Density of states near the Fermi level, longitudinal speed of sound and transverse speed of sound across crystals that contain sodium

Each of the 9 crystals that contain sodium below appears with its density of states near the Fermi level, longitudinal speed of sound and transverse speed of sound. The values come from calculations with PBEsol in VASP.

```
crystal	structure	DOS within 0.2 eV of the Fermi level (states/eV per atom)	longitudinal speed of sound (km/s)	transverse speed of sound (km/s)
BaNaTa2O6	P4/mmm	0.2	6.62	3.72
BaNaNb2O6	P4/mmm	0.2	7.63	4.31
NaAu2	cubic Laves	0.2	3.35	1.66
Na2AuSn	F-43m	0.3	3.04	1.54
NaCd3	Cu3Au type	0.4	2.89	1.41
Na2Zn	I4/mcm	0.4	3.61	2.05
NaPb	P4/mmm	0.4	2.62	1.46
NaTl3	Cu3Au type	0.5	2.08	0.95
NaCaO2	P4/mmm	1.6	6.58	3.42
```

Crystals with a higher longitudinal speed of sound tend to have a higher transverse speed of sound as well. NaCd3 and NaPb run against this trend: NaCd3 has the higher longitudinal speed of sound (2.89 km/s against 2.62 km/s), yet its transverse speed of sound is lower, 1.41 km/s against 1.46 km/s.

Of the crystals in the table, 3 contain oxygen. Their mean longitudinal speed of sound is 6.94 km/s, against 2.93 km/s for the remainder. BaNaNb2O6 has the highest longitudinal speed of sound in the table, 7.63 km/s, and NaTl3 the lowest, 2.08 km/s.